The following table summarises the band gap and maximum atomic spin moment obtained so far for 7 crystals that contain fluorine. Every value comes from a calculation with WC, run in FLEUR. The structures used here were relaxed beforehand with PBE.

```
crystal           band gap (eV)  max. spin moment of an atom (μB)
V3C2F (P-4m2)               0.0                             0.539
NiAgF4 (Cmmm)               0.0                             1.063
NiF2 (rutile)               1.2                             1.629
NiCuF4 (Cmmm)               0.0                             1.737
Rb2KCrF6 (Fm-3m)            2.4                             2.552
CoF2 (rutile)               0.4                             2.602
MnF2 (rutile)               2.1                             4.272
```

As the band gap becomes larger, the maximum atomic spin moment generally becomes larger as well, though a few crystals may depart from this pattern. Against this trend, NiF2 combines a larger band gap than NiCuF4 (1.2 eV versus 0.0 eV) with a maximum atomic spin moment that is smaller (1.629 μB versus 1.737 μB).